**The band gap, work function and mean nearest-neighbour distance of films that contain tin**

The table below lists the band gap, work function and mean nearest-neighbour distance of 20 films that contain tin, all calculated at the PBEsol level with Quantum ESPRESSO 7.5.

```
crystal,crystal structure,film,band gap (eV),work function (eV),mean nearest-neighbour distance (Å)
Sn3N4(10-10),P6_3/m,7.6 Å,0.0,5.935,2.015
Cu2SnS3(010),Cc,11.4 Å,0.0,4.996,2.276
CdCu2SnO4(010),C2/m,8.1 Å,0.0,4.791,1.901
Cu2PdSn(010),P2_1/m,6.6 Å,0.0,4.737,2.620
Ni6Cu2AuSn3(10-10),P-3m1,10.9 Å,0.0,4.648,2.488
IrSn2(110),fluorite,11.2 Å,0.0,4.611,2.704
MnNi2Sn(110),Heusler,6.3 Å,0.0,4.578,2.512
Cu2AuSn(110),Cmcm,10.0 Å,0.0,4.494,2.593
CuAgAuSn(11-20),P3m1,4.2 Å,0.0,4.443,2.562
PtSn4(110),Ccce,5.6 Å,0.0,4.397,2.677
SnAs(001),rock salt,8.6 Å,0.0,4.351,2.803
PdSn(001),Pnma,12.6 Å,0.0,4.243,2.657
SnPb4Te3S2(11-20),R-3m,6.6 Å,0.0,4.238,2.871
Sn5Se4S(11-20),R-3m,6.3 Å,0.0,4.192,2.730
CrSn2(0001),P6_422,9.9 Å,0.0,4.172,2.800
AuSn4(110),Ccce,8.5 Å,0.0,4.153,2.791
In3Sn2(001),–,"11 Å, Sn at the surface",0.0,4.144,3.262
YSn3(111),Cu3Au type,10.7 Å,0.0,3.916,3.138
SrSnP(100),P4/nmm,8.6 Å,0.0,3.428,2.622
SrScSi2Sn2(010),Amm2,4.2 Å,0.0,3.285,2.815
```

No crystal in the table exceeds In3Sn2(001) in mean nearest-neighbour distance (3.262 Å), and none falls below CdCu2SnO4(010) (1.901 Å). The mean nearest-neighbour distance and the work function broadly move in opposite directions: where the one is larger, the other is usually smaller. Compare SnAs(001) with SrSnP(100): the mean nearest-neighbour distance is larger for SnAs(001) (2.803 Å, against 2.622 Å), whereas the work function is larger (4.351 eV, against 3.428 eV). With mean nearest-neighbour distances of 2.803 Å and 2.815 Å, SnAs(001) and SrScSi2Sn2(010) are hardly distinguishable in this respect, yet the work function is 4.351 eV for the one and 3.285 eV for the other.